## Computed maximum zone-centre phonon frequency without LO shift and Poisson's ratio of crystals that contain tellurium

This table lists the maximum zone-centre phonon frequency without LO shift and Poisson's ratio of 9 crystals that contain tellurium, as calculated with PBEsol in VASP.

| crystal | structure | max. phonon at Γ, no LO shift (cm⁻¹) | Poisson's ratio |
|---|---|---|---|
| Hg2TeS | P3m1 | 237.37 | 0.3779 |
| Na2CdSnTe4 | I-42m | 191.88 | 0.3727 |
| CdTe2 | Pa-3 | 176.72 | 0.3530 |
| ZnInAgTe3 | Cm | 189.31 | 0.3418 |
| ZnCd2Te2S | I-4m2 | 244.96 | 0.3405 |
| MgZnTeSe | R3m | 271.85 | 0.3328 |
| BeCd2Te3 | P3m1 | 461.85 | 0.3304 |
| AlCuTe2 | Pmn2_1 | 344.44 | 0.3143 |
| FeTe2 | Pa-3 | 262.41 | 0.1916 |

The table shows a tendency for a higher maximum zone-centre phonon frequency without LO shift to go along with a lower Poisson's ratio. Hg2TeS and CdTe2 go against this tendency. The maximum zone-centre phonon frequency without LO shift of Hg2TeS is higher (237.37 cm⁻¹ against 176.72 cm⁻¹), but its Poisson's ratio is higher (0.3779 against 0.3530). Of all entries, BeCd2Te3 has the highest maximum zone-centre phonon frequency without LO shift, at 461.85 cm⁻¹, and CdTe2 the lowest, at 176.72 cm⁻¹.